For a first look at crystals of space group P6_3, the table shows the formation energy and mean nearest-neighbour distance of 7 of them, as calculated with PBEsol in Quantum ESPRESSO 7.5.

\begin{tabular}{lrr}
\hline
crystal & formation energy (eV/atom) & mean nearest-neighbour distance (Å) \\
\hline
Si3Sb4 & 0.367 & 2.6252 \\
InIO3 & -0.513 & 2.2239 \\
Sn3N4 & 0.194 & 2.0293 \\
AgIO3 & -0.324 & 1.9615 \\
LiIO3 & -1.084 & 1.8956 \\
CsNaBeF4 & -3.028 & 1.8618 \\
RbNaBeF4 & -3.013 & 1.8349 \\
\hline
\end{tabular}

The formation energy runs from -3.028 eV/atom for CsNaBeF4 up to 0.367 eV/atom for Si3Sb4. There is a tendency here: a higher formation energy usually goes along with a larger mean nearest-neighbour distance. The trend is not followed by Sn3N4 and InIO3. The formation energy of Sn3N4 is higher (0.194 eV/atom, against -0.513 eV/atom for InIO3), while the mean nearest-neighbour distance of Sn3N4, at 2.0293 Å, is smaller than the 2.2239 Å of InIO3.